Calculated band gap, ionisation energy and electron affinity of films with (010) faces that contain phosphorus

The 11 films with (010) faces that contain phosphorus below are listed with their band gap, ionisation energy and electron affinity, computed by PBEsol in GPAW 26.7.0. The atomic positions and cell shapes come from an earlier relaxation with r2SCAN.

```
crystal,crystal structure,film,band gap (eV),ionisation energy (eV),electron affinity (eV)
AlGa3As3P(010),Cm,6.0 Å,0.3,5.2,4.9
AlGaInP3(010),Cm,5.9 Å,0.6,5.4,4.8
Al2GaAsP2(010),Imm2,9.8 Å,0.8,5.3,4.5
B4PN3(010),Cm,6.8 Å,1.1,5.6,4.4
HgP4(010),P2_1/c,15.6 Å,0.5,4.9,4.4
AlGaIn2P4(010),Cm,10.1 Å,1.1,5.4,4.3
Al3Ga2P5(010),Cm,7.7 Å,1.3,5.6,4.2
Al2Ga2AsP3(010),Cm,7.9 Å,1.3,5.4,4.2
Ga6As5P(010),Cm,17.9 Å,0.9,4.9,4.0
GaIn3P4(010),Cm,10.2 Å,1.4,5.3,3.9
Al3SbPN(010),Cm,3.6 Å,1.8,5.4,3.7
```

Crystals with a larger band gap tend to have a smaller electron affinity. Counter to this, Al2GaAsP2(010) combines a larger band gap than HgP4(010) (0.8 eV against 0.5 eV) with a larger electron affinity (4.5 eV against 4.4 eV). No crystal in the table exceeds Al3SbPN(010) in band gap (1.8 eV), and none falls below AlGa3As3P(010) (0.3 eV).